Crystals of two elements: density of states near the Fermi level, volume per atom and density

For 15 crystals of two elements, the table gives density of states near the Fermi level, volume per atom and density. The values come from revPBE calculations run in SIESTA.

| crystal | structure | DOS within 0.2 eV of the Fermi level (states/eV per atom) | volume per atom (Å³) | density (g/cm³) |
|---|---|---|---|---|
| Si3Sn | Pmma | 0.14 | 24.24 | 3.48 |
| ZrOs | CsCl type | 0.20 | 17.88 | 13.07 |
| NbN | NiAs type | 0.21 | 10.88 | 8.16 |
| CaSi2 | R-3m | 0.22 | 22.95 | 2.32 |
| LiBi | P4/mmm | 0.35 | 24.91 | 7.20 |
| PdSn4 | Ccce | 0.35 | 25.87 | 7.46 |
| AuSn4 | Ccce | 0.48 | 27.27 | 8.18 |
| TiCu | P4/nmm | 0.62 | 14.70 | 6.29 |
| TiAg | P4/nmm | 0.62 | 17.57 | 7.36 |
| HfN | wurtzite | 0.72 | 15.09 | 10.59 |
| TaMo | Cmmm | 0.73 | 17.13 | 13.42 |
| MnPt3 | Cu3Au type | 0.83 | 15.41 | 17.25 |
| NbRe2 | CdI2 type | 0.84 | 16.28 | 15.82 |
| YHg | CsCl type | 1.07 | 25.15 | 9.56 |
| PdPt | I4_1/amd | 2.04 | 15.60 | 16.05 |

Of all entries, PdPt has the highest density of states near the Fermi level (2.04 states/eV per atom) and Si3Sn the lowest (0.14 states/eV per atom). Crystals with a higher density mostly have a higher density of states near the Fermi level as well.

Compare ZrOs with TiCu. ZrOs has the higher density, 13.07 g/cm³ against 6.29 g/cm³, and still its density of states near the Fermi level of 0.20 states/eV per atom is lower than the 0.62 states/eV per atom of TiCu. NbRe2 and PdPt have nearly the same density, 15.82 g/cm³ and 16.05 g/cm³, but clearly different densities of states near the Fermi level, 0.84 states/eV per atom and 2.04 states/eV per atom.